Calculated mean nearest-neighbour distance, density and formation energy for crystals that contain cobalt

This table covers 9 crystals that contain cobalt. Listed are mean nearest-neighbour distance, density and formation energy, calculated at the r2SCAN level with VASP. Mean atomic mass is taken from the formula and is not an output of the calculations.

```
crystal       structure  mean nearest-neighbour distance (Å)  density (g/cm³)  formation energy (eV/atom)  mean atomic mass (u)
TaAlCoAg          F-43m                               2.6776            10.53                      0.0733                    94
CoPdPtRu           Pmmm                               2.7000            13.49                      0.0675                   115
CoNi3        Cu3Au type                               2.4643             9.22                      0.0180                    59
CoNi2W2Si4         P3m1                               2.3360             8.72                      0.0038                    73
CoPd3Te2SeS        P3m1                               2.6043             8.28                     −0.2103                    93
NbCoIrRu           Pmmm                               2.6731            13.41                     −0.3048                   111
Co3RuSi3Ge           R3                               2.3264             7.75                     −0.3965                    54
Rb2CoF6           Fm-3m                               2.1065             3.78                     −2.4929                    38
La2TiCoO6         Fm-3m                               2.1000             6.67                     −3.1435                    48
```

Values of formation energy range from −3.1435 eV/atom for La2TiCoO6 to 0.0733 eV/atom for TaAlCoAg. Crystals with a larger mean nearest-neighbour distance mostly have a higher formation energy as well. Compare NbCoIrRu and CoNi3: NbCoIrRu has the larger mean nearest-neighbour distance (2.6731 Å, 2.4643 Å), yet its formation energy of −0.3048 eV/atom is lower than that of CoNi3, 0.0180 eV/atom.